Entries: 19 crystals that contain oxygen. Columns: minimum direct gaps, as calculated with PBEsol in Quantum ESPRESSO 7.5. These calculations use structures previously relaxed with PBE. Unlike the other columns, the mean atomic mass needs no calculation: the formula fixes it.

| crystal | structure | minimum direct gap (eV) | mean atomic mass (u) |
|---|---|---|---|
| Zr2TiSiO8 | Cmmm | 1.57 | 32.2 |
| Hf2S3O | P2_1 | 1.58 | 78.2 |
| Ba2HfTiO6 | P4/mmm | 1.94 | 59.7 |
| Nb2O5 | Cmmm | 2.19 | 38.0 |
| HfTiO4 | P-4m2 | 2.39 | 48.4 |
| LiNbO3 | R-3c | 2.59 | 29.6 |
| ZrTiO4 | P2_1/m | 2.79 | 33.8 |
| TaGaO4 | Pmc2_1 | 2.91 | 52.4 |
| ZrTi3O8 | Cm | 2.95 | 30.2 |
| Ca2ZrTiO6 | P4mm | 3.02 | 31.5 |
| LaNO4 | I4_1/amd | 3.37 | 36.2 |
| SrZrAl2O6 | R32 | 3.50 | 32.9 |
| Zr3HfO8 | Immm | 3.57 | 48.3 |
| SrZrO3 | I4/mcm | 3.66 | 45.4 |
| ZnSiO3 | R-3 | 3.76 | 28.3 |
| ZrO2 | Pca2_1 | 3.92 | 41.1 |
| HfGeO4 | I4_1/a | 4.06 | 52.5 |
| ZrO2 | Pnma | 4.20 | 41.1 |
| LaOF | half-Heusler | 4.92 | 58.0 |

The mean atomic mass and the minimum direct gap show no clear relation in this table.